Computed values of the Poisson's ratio, bulk modulus and maximum zone-centre phonon frequency without LO shift are given for 16 crystals of four elements. We used PET-OMat-S within UPET.

| crystal | structure | Poisson's ratio | bulk modulus (GPa) | max. phonon at Γ, no LO shift (cm⁻¹) |
|---|---|---|---|---|
| FeCoPdRh | Pmmm | 0.269 | 148.22 | 226.85 |
| ScGaB2N4 | P-42m | 0.396 | 216.20 | 859.51 |
| Al3Ga2InP6 | P3m1 | 0.257 | 74.44 | 450.10 |
| ZrCr4Mo3N8 | Cm | 0.235 | 274.02 | 658.83 |
| In2WMoAs2 | C2/m | 0.281 | 97.72 | 209.09 |
| Al4Ga4Sb5As3 | P3m1 | 0.248 | 50.07 | 347.56 |
| Y3AlInN5 | R3m | 0.306 | 162.20 | 599.39 |
| Zn2Pb2As3P | C2 | 0.285 | 48.94 | 303.89 |
| TiTa5C3N3 | Imm2 | 0.267 | 275.00 | 758.22 |
| CoRhBiAs | P3m1 | 0.382 | 121.92 | 239.95 |
| NbMo2CN2 | P3m1 | 0.259 | 329.60 | 694.95 |
| CoCuTeSe | R3m | 0.388 | 83.39 | 185.20 |
| Co3NiRuSi10 | Cm | 0.347 | 156.54 | 402.83 |
| AlGa5Sb3P3 | R3 | 0.275 | 55.75 | 402.93 |
| NiPd3PtSi5 | P4mm | 0.469 | 167.91 | 352.06 |
| YSc2In2N5 | R3m | 0.254 | 169.25 | 596.68 |

Crystals with a higher maximum zone-centre phonon frequency without LO shift tend to have a higher bulk modulus. The trend is not strict. The trend does not hold for AlGa5Sb3P3 and FeCoPdRh. AlGa5Sb3P3 has a maximum zone-centre phonon frequency without LO shift of 402.93 cm⁻¹, which is higher than the 226.85 cm⁻¹ of FeCoPdRh. Its bulk modulus of 55.75 GPa is still lower than the 148.22 GPa of FeCoPdRh. NbMo2CN2 has the highest bulk modulus in the table, at 329.60 GPa. Zn2Pb2As3P has the lowest, at 48.94 GPa. Averaged over the 6 crystals that contain nitrogen, the bulk modulus is 237.71 GPa. The other crystals give a mean of 100.49 GPa. Al4Ga4Sb5As3 and NiPd3PtSi5 have nearly the same maximum zone-centre phonon frequency without LO shift, at 347.56 cm⁻¹ and 352.06 cm⁻¹. Their bulk moduli differ clearly, at 50.07 GPa and 167.91 GPa.